Values of band gap and electron affinity for films that contain phosphorus

For 11 films that contain phosphorus, the table gives the band gap and electron affinity as calculated with LDA in GPAW 26.7.0. Before these calculations, the structures were relaxed with PBE.

| crystal | crystal structure | film | band gap (eV) | electron affinity (eV) |
|---|---|---|---|---|
| AlGaSbP(11-20) | R3m | 6.2 Å | 0.153 | 5.097 |
| Si2P2O(010) | Cmc2_1 | 9.5 Å | 1.033 | 4.189 |
| AlInP2(11-20) | R3m | 10.1 Å | 1.096 | 4.464 |
| AlIn2AsP2(11-20) | P3m1 | 6.2 Å | 0.642 | 4.877 |
| AlP(110) | zinc blende | 7.8 Å | 1.367 | 4.564 |
| Al4GaAsP4(010) | Cm | 3.9 Å | 2.051 | 3.987 |
| AlGaPN(11-20) | P3m1 | 5.3 Å | 0.877 | 4.776 |
| AlGa2As2P(010) | Imm2 | 18.0 Å | 0.926 | 4.311 |
| Al2Ga3As3P2(100) | Imm2 | 4.0 Å | 1.879 | 3.746 |
| In2PN(11-20) | P3m1 | 9.7 Å | 0.288 | 5.016 |
| GaIn2AsP2(100) | Imm2 | 6.2 Å | 0.599 | 4.751 |

- No crystal in the table exceeds the band gap of Al4GaAsP4(010) (2.051 eV), and none falls below that of AlGaSbP(11-20) (0.153 eV).
- A larger electron affinity mostly goes with a smaller band gap.
- A counterexample is AlP(110), whose electron affinity of 4.564 eV is larger than the 4.189 eV of Si2P2O(010), while its band gap, 1.367 eV, is larger than the 1.033 eV found for Si2P2O(010).
- The mean band gap is 0.656 eV for the 4 crystals that contain indium and 1.184 eV for all others.